Table of effective hole mass and band gap: crystals that contain titanium

Below are the effective hole mass and band gap of 15 crystals that contain titanium, as calculated using SCAN in VASP 6.6.1. Structural relaxation was carried out separately, with r2SCAN, prior to these calculations. The mean atomic mass is derived from the formula, not from the calculations.

| crystal | structure | hole mass (mₑ) | mean atomic mass (u) | band gap (eV) |
|---|---|---|---|---|
| Ti3Ag2P6TeO24 | R3 | 3.958 | 29 | 2.330 |
| Zr2HfTiO8 | Cm | 3.416 | 45 | 3.324 |
| Mg2ZrHfTi2O10 | Cm | 3.080 | 36 | 3.413 |
| HfTi2SiO8 | C2/m | 2.303 | 36 | 2.194 |
| MgTiO3 | R3c | 1.889 | 24 | 3.911 |
| TiGeO4 | P2_1/c | 1.665 | 31 | 1.896 |
| TiO2 | Pbca | 1.507 | 27 | 2.682 |
| TiSiGe2O8 | Pmmn | 1.460 | 29 | 2.173 |
| TiSi2Ge4SnO16 | Pmm2 | 1.392 | 32 | 2.191 |
| MgTi2O5 | Cmcm | 1.072 | 25 | 3.258 |
| LaTiAlPbO6 | P4/nmm | 0.971 | 52 | 2.001 |
| ZrTiGe2O6 | I4mm | 0.681 | 38 | 1.860 |
| Sr2TiPbO6 | P4/mmm | 0.522 | 53 | 0.540 |
| Hf3TiSe8 | P1 | 0.332 | 101 | 0.504 |
| HfTiSe4 | P2_1 | 0.315 | 90 | 0.312 |

Of the crystals listed, Ti3Ag2P6TeO24 has the largest effective hole mass (3.958 mₑ) and HfTiSe4 the smallest (0.315 mₑ). Crystals whose band gap is larger mostly show a larger effective hole mass as well. MgTiO3 and Ti3Ag2P6TeO24 are an exception: the band gap of MgTiO3 is larger (3.911 eV against 2.330 eV), but its effective hole mass of 1.889 mₑ is smaller than that of Ti3Ag2P6TeO24 (3.958 mₑ).